**Calculated maximum shift of a host atom, defect formation energy and density of states near the Fermi level of point defects in crystals that contain nitrogen**

We report the calculated maximum shift of a host atom, defect formation energy and density of states near the Fermi level of 12 point defects in crystals that contain nitrogen. All values come from PBEsol runs in VASP.

| crystal | crystal structure | defect | max. shift of a host atom (Å) | defect formation energy (eV) | DOS within 0.4 eV of the Fermi level (states/eV per atom) |
|---|---|---|---|---|---|
| Zr3CN2 | P-3m1 | C-on-N antisite, cell of 24 atoms | 0.0 | 1.9 | 0.276 |
| Nb7MoN8 | Pmm2 | Nb vacancy (site 2 of 5), cell of 31 atoms | 0.1 | 2.4 | 0.291 |
| ZrHfTiN3 | I4mm | Hf-on-Ti antisite, cell of 30 atoms | 0.1 | -0.2 | 0.352 |
| AlGaAsN | P3m1 | As vacancy, cell of 35 atoms | 0.4 | 0.1 | 0.140 |
| Zr4HfN5 | I4/m | N vacancy (next to 1 Hf and 5 Zr), cell of 29 atoms | 0.1 | 3.5 | 0.337 |
| ZrHfCN | P3m1 | H interstitial, cell of 37 atoms | 0.0 | 0.5 | 0.293 |
| HfTi2N3 | P-3m1 | Hf-on-Ti antisite, cell of 24 atoms | 0.0 | 0.0 | 0.347 |
| Hf3Ti3N4 | R32 | N interstitial, cell of 41 atoms | 0.2 | -3.2 | 0.406 |
| W2MoN3 | P-6m2 | Mo vacancy, cell of 23 atoms | 0.1 | -0.8 | 0.450 |
| TaNb2CN2 | P3m1 | Ta-on-Nb antisite (next to 6 N), cell of 24 atoms | 0.0 | 0.0 | 0.382 |
| TiN | I4/mmm | Ti vacancy, −1% biaxial strain in the (001) plane, cell of 31 atoms | 0.1 | -0.1 | 0.402 |
| ZrHf3C2N2 | I4/mmm | Zr vacancy, cell of 31 atoms | 0.1 | 5.2 | 0.185 |

The Zr vacancy in ZrHf3C2N2 has the highest defect formation energy in the table at 5.2 eV, while the N interstitial in Hf3Ti3N4 has the lowest at -3.2 eV. Crystals with a higher defect formation energy tend to have a lower density of states near the Fermi level. Compared with the As vacancy in AlGaAsN, the N vacancy in Zr4HfN5 has a higher defect formation energy, 3.5 eV against 0.1 eV, and nevertheless a higher density of states near the Fermi level, 0.337 states/eV per atom against 0.140 states/eV per atom.

Each defect is neutral. The reference for exchanged atoms is the corresponding pure element.